Calculated mean nearest-neighbour distance and band gap for crystals that contain barium

For 6 crystals that contain barium, the mean nearest-neighbour distance and band gap were calculated with PW91 using SIESTA, and the results are given below.

| crystal | structure | mean nearest-neighbour distance (Å) | band gap (eV) |
|---|---|---|---|
| Ba2Sb | I4/mmm | 3.5760 | 0.0 |
| CsBa2 | P6_3/mmc | 4.3420 | 0.0 |
| BaZrPCl | R3m | 2.7989 | 0.0 |
| BaSbBr | Fdd2 | 3.1646 | 0.0 |
| BaCaTi2O6 | Pm | 2.0319 | 2.2 |
| BaSrZr2O6 | Fm-3m | 2.2733 | 3.1 |

- Band gap and mean nearest-neighbour distance tended to move in opposite directions: where the band gap was larger, the mean nearest-neighbour distance was mostly smaller.
- BaSrZr2O6 and BaCaTi2O6 did not follow this tendency. BaSrZr2O6 had the larger band gap of the two (3.1 eV against 2.2 eV), but its mean nearest-neighbour distance of 2.2733 Å was larger than the 2.0319 Å of BaCaTi2O6.
- CsBa2 had the largest mean nearest-neighbour distance in the table (4.3420 Å), and BaCaTi2O6 had the smallest mean nearest-neighbour distance (2.0319 Å).